The table lists maximum zone-centre phonon frequency without LO shift and minimum optical phonon frequency for 16 crystals of space group Fmm2 that contain nickel, calculated with PET-OMat-S in UPET 0.3.1.

| crystal | max. phonon at Γ, no LO shift (cm⁻¹) | min. optical phonon at Γ (cm⁻¹) |
|---|---|---|
| Fe2CoNiB2 | 528 | 116.97 |
| Fe3NiB2 | 523 | 91.65 |
| MnCoNi2B2 | 517 | 76.25 |
| Fe2NiRuB2 | 509 | −115.46 |
| CoNi2PtB2 | 501 | 48.77 |
| Fe2NiPtB2 | 501 | −140.22 |
| Fe2NiPdB2 | 483 | −167.06 |
| Co2Ni2Si7Sn | 390 | 124.51 |
| Co2Ni2Si7Ge | 383 | 145.46 |
| TiTaAl9Ni | 376 | −38.46 |
| Al3NiCu2 | 373 | 58.46 |
| Cr2Fe2Ni | 313 | 21.49 |
| Mn2Fe2Ni | 295 | 48.46 |
| CoNiCu | 258 | −109.47 |
| Ni3IrRu4 | 257 | 102.91 |
| NiCuRh | 248 | −91.99 |

No clear link between the maximum zone-centre phonon frequency without LO shift and the minimum optical phonon frequency appears here. Values of minimum optical phonon frequency run from −167.06 cm⁻¹ (Fe2NiPdB2) up to 145.46 cm⁻¹ (Co2Ni2Si7Ge). The maximum zone-centre phonon frequency without LO shift of MnCoNi2B2 (517 cm⁻¹) is close to that of Fe2NiRuB2 (509 cm⁻¹), while the minimum optical phonon frequencies differ clearly (76.25 cm⁻¹ and −115.46 cm⁻¹).

Frequencies listed as negative are imaginary. Their presence means the structure is not stable in this form.